Here, 13 films with (101) faces are listed with their ionisation energy, minimum direct gap, electron affinity and surface energy. Each value was computed with PBEsol in VASP.

| crystal | crystal structure | film | ionisation energy (eV) | minimum direct gap (eV) | electron affinity (eV) | surface energy (J/m²) |
|---|---|---|---|---|---|---|
| Sc2BiBrO4(101) | P4/mmm | 7.2 Å | 5.5 | 3.026 | 2.606 | 0.5 |
| BaZn2P2(101) | I4/mmm | 3.8 Å | 4.1 | 0.665 | 3.434 | 0.7 |
| GeO2(101) | rutile | 9.7 Å | 7.4 | 1.691 | 5.677 | 1.6 |
| HfGeO4(101) | I4_1/a | 13.2 Å | 6.2 | 3.488 | 2.843 | 1.7 |
| SiO2(101) | rutile | 9.0 Å | 7.1 | 3.794 | 3.258 | 2.2 |
| LaZnPO(101) | P4/nmm | 10.9 Å | 2.9 | 0.964 | 1.898 | 0.9 |
| TiO2(101) | P4_2/mnm | 7.4 Å | 6.5 | 1.905 | 4.596 | 1.3 |
| SnO2(101) | rutile | 10.7 Å | 7.3 | 0.751 | 6.568 | 1.6 |
| PtS(101) | P4_2/mmc | 9.0 Å | 5.4 | 0.616 | 5.124 | 1.0 |
| HfO2(101) | P4_2/nmc | 14.6 Å | 6.8 | 4.296 | 2.680 | 1.3 |
| Bi2TeO2(101) | I4/mmm | 3.8 Å | 4.6 | 1.421 | 3.673 | 0.4 |
| InTlTe2(101) | I4/mcm | 8.1 Å | 4.8 | 1.065 | 3.971 | 0.4 |
| Bi2SO2(101) | I4/mmm | 10.9 Å | 4.8 | 1.641 | 3.136 | 0.4 |

The mean surface energy differs between two groups. It is 0.4 J/m² for the 3 crystals that contain bismuth. It is 1.3 J/m² for the others. Most crystals with a higher surface energy also show a higher ionisation energy. This does not have to hold for every pair.

One exception can be seen when LaZnPO(101) is compared with InTlTe2(101). LaZnPO(101) has the higher surface energy, 0.9 J/m² against 0.4 J/m². But its ionisation energy is lower, 2.9 eV against 4.8 eV. Likewise, BaZn2P2(101) and Bi2SO2(101) go against the tendency. The surface energy is higher for BaZn2P2(101) (0.7 J/m²) than for Bi2SO2(101) (0.4 J/m²). The ionisation energy of BaZn2P2(101) (4.1 eV) is nevertheless lower than that of Bi2SO2(101) (4.8 eV).